## Formation energies, calculated for crystals that contain germanium

This table holds calculated formation energies for 16 crystals that contain germanium. The method was r2SCAN, and the program was GPAW. The mean atomic masses are fixed by the formulas and were not calculated.

| crystal | structure | mean atomic mass (u) | formation energy (eV/atom) |
|---|---|---|---|
| Al3Ge2 | P4/mbm | 45 | 0.27 |
| Ge3P4 | P6_3/m | 49 | 0.25 |
| Si4GeSn | Cm | 51 | 0.18 |
| Ta3Si4Ge2C5 | Cm | 61 | 0.16 |
| Si5Ge4Sn3 | P31m | 66 | 0.13 |
| Si5Ge6Sn | P3m1 | 58 | 0.07 |
| Ge3Sn | R3m | 84 | 0.05 |
| Ge7Sn | Pmm2 | 78 | 0.03 |
| Hf5Ge3PbC3 | P3m1 | 113 | -0.09 |
| W2Si3Ge | P2/m | 87 | -0.19 |
| Zn2GeSnAs4 | Aem2 | 78 | -0.22 |
| VMoSi2Ge2 | Aem2 | 58 | -0.24 |
| NiPdGe2 | Pmn2_1 | 78 | -0.31 |
| NiPtGe2 | Pmn2_1 | 100 | -0.36 |
| CoPtSiGe | Pmc2_1 | 89 | -0.43 |
| Pd3PtSi3Ge | Cc | 84 | -0.51 |

- Of all entries, Al3Ge2 has the highest formation energy (0.27 eV/atom) and Pd3PtSi3Ge the lowest (-0.51 eV/atom).
- As a rule, though not in every case, the crystals with a higher formation energy have a lower mean atomic mass.
- Ge3Sn and VMoSi2Ge2 go against this tendency. The formation energy of Ge3Sn is 0.05 eV/atom and that of VMoSi2Ge2 is -0.24 eV/atom, but the mean atomic mass of Ge3Sn, 84 u, is higher than that of VMoSi2Ge2, 58 u.
- Mean formation energy: -0.43 eV/atom for the 3 crystals that contain platinum, 0.01 eV/atom for the others.

Whether every crystal here can actually be made is not shown by calculations of this kind. Some exist only on paper.